**Calculated density of states near the Fermi level and maximum shift of a host atom of point defects in crystals that contain rhodium**

For 12 point defects in crystals that contain rhodium, the density of states near the Fermi level and maximum shift of a host atom given here were obtained from PBEsol calculations carried out with GPAW 26.7.0.

| crystal | crystal structure | defect | DOS within 0.4 eV of the Fermi level (states/eV per atom) | max. shift of a host atom (Å) |
|---|---|---|---|---|
| Li4RhH4 | I4/m | Li interstitial, cell of 37 atoms | 0.146 | 0.40 |
| Rh3Si2 | P-3m1 | Rh vacancy (11-fold site), cell of 29 atoms | 0.289 | 0.22 |
| RhB | NiAs type | Rh-on-B antisite, cell of 32 atoms | 0.335 | 0.24 |
| Al5Rh | Amm2 | Rh vacancy, cell of 35 atoms | 0.412 | 0.21 |
| Li2GaRh | F-43m | Rh-on-Ga antisite, cell of 32 atoms | 0.416 | 0.05 |
| RhTe2 | Pa-3 | Te vacancy, cell of 23 atoms | 0.588 | 0.34 |
| Ti2Ga2PtRh | P-6m2 | Ti vacancy, cell of 35 atoms | 0.654 | 0.18 |
| RhTe | NiAs type | Rh-on-Te antisite, cell of 32 atoms | 0.693 | 0.08 |
| Nb3Rh | Pm-3n | Nb vacancy, cell of 31 atoms | 0.935 | 0.17 |
| RhMo | R-3m | Rh-on-Mo antisite, −1% biaxial strain in the (0001) plane, cell of 32 atoms | 0.970 | 0.03 |
| SrRh2 | cubic Laves | C interstitial, cell of 25 atoms | 1.031 | 0.21 |
| AlRh3 | P6_3/mmc | Rh vacancy, cell of 23 atoms | 1.048 | 0.05 |

In general, a larger maximum shift of a host atom goes along with a lower density of states near the Fermi level in this set. This is not without exceptions. The C interstitial in SrRh2, whose maximum shift of a host atom of 0.21 Å is larger than that of the Rh-on-Ga antisite in Li2GaRh (0.05 Å), has a density of states near the Fermi level of 1.031 states/eV per atom, which is higher than the 0.416 states/eV per atom of the Rh-on-Ga antisite in Li2GaRh. Of all the crystals in the table, the Rh vacancy in AlRh3 shows the highest density of states near the Fermi level (1.048 states/eV per atom) and the Li interstitial in Li4RhH4 the lowest (0.146 states/eV per atom).